Product of resistivity and mean free path and Poisson's ratio of crystals of space group Cmmm

The data cover 13 crystals of space group Cmmm. For each one the table gives the product of resistivity and mean free path and Poisson's ratio. We calculated them with PBEsol, using the unnamed code.

| crystal | resistivity × mean free path (×10⁻¹⁶ Ω m²) | Poisson's ratio |
|---|---|---|
| WMoSi2Ge2 | 46.89 | 0.171 |
| NbWSi2Ge2 | 17.61 | 0.180 |
| Al3CuRu2 | 15.62 | 0.268 |
| ZrHf2N | 18.27 | 0.286 |
| In3CoNi2 | 12.73 | 0.290 |
| TaW3 | 10.07 | 0.304 |
| NbWMo2 | 8.37 | 0.307 |
| In3Ni2Ag | 11.63 | 0.318 |
| IrRuO4 | 13.74 | 0.341 |
| NbMo | 6.33 | 0.343 |
| Nb2CuRu | 7.15 | 0.370 |
| Nb3Cu | 7.97 | 0.370 |
| TiSiC | 9.12 | 0.400 |

TiSiC has the highest Poisson's ratio in the table, 0.400. WMoSi2Ge2 has the lowest Poisson's ratio, 0.171. The table shows a trend. Where the product of resistivity and mean free path is larger, the Poisson's ratio is mostly lower. One exception is IrRuO4. It has a larger product of resistivity and mean free path than TaW3 (13.74 ×10⁻¹⁶ Ω m² against 10.07 ×10⁻¹⁶ Ω m²), but its Poisson's ratio is higher (0.341 against 0.304). The 4 crystals that contain tungsten have a mean Poisson's ratio of 0.240. The others have a mean of 0.332.